**Calculated electron affinity and minimum direct gap for films with (110) faces**

The table below gives the electron affinity and minimum direct gap of 13 films with (110) faces, as calculated with revTPSS in VASP. Before these calculations, the structures were relaxed with PBEsol.

| crystal | crystal structure | film | electron affinity (eV) | minimum direct gap (eV) |
|---|---|---|---|---|
| CsKSe(110) | half-Heusler | 11.3 Å | 1.26 | 2.079 |
| LaSO(110) | Cmce | 10.7 Å | 1.51 | 2.111 |
| SiGe(110) | zinc blende | 5.9 Å, H-capped | 3.26 | 1.523 |
| InAlN2(110) | P4/mmm | 4.4 Å | 3.50 | 1.594 |
| CuBS2(110) | I-42d | 3.5 Å | 3.63 | 2.259 |
| ZnSe(110) | – | 10 Å, Se at the surface | 3.65 | 2.056 |
| Si(110) | diamond | 15.4 Å, H-capped | 3.89 | 0.836 |
| InAs(110) | – | 9 Å, As at the surface | 3.94 | 0.991 |
| LiInSe2(110) | I-42d | 8.4 Å | 3.99 | 2.103 |
| In2TeS(110) | Pmn2_1 | 7.8 Å | 4.58 | 0.869 |
| InN(110) | zinc blende | 14.1 Å | 4.84 | 0.322 |
| TiSnS4(110) | Imma | 5.0 Å | 5.17 | 0.869 |
| BaCdTe2(110) | – | 10 Å, Cd at the surface | 5.23 | 0.484 |

Where the electron affinity is larger, the minimum direct gap is mostly smaller. An exception is seen with LiInSe2(110) and SiGe(110): LiInSe2(110) has the larger electron affinity (3.99 eV against 3.26 eV), yet its minimum direct gap (2.103 eV) is larger than that of SiGe(110) (1.523 eV). Another case of this kind is given by CuBS2(110) and CsKSe(110). The electron affinity of CuBS2(110) is larger, at 3.63 eV against 1.26 eV, but the minimum direct gap of CuBS2(110) is larger, with 2.259 eV compared with 2.079 eV for CsKSe(110). The electron affinity ranges from 1.26 eV for CsKSe(110) to 5.23 eV for BaCdTe2(110).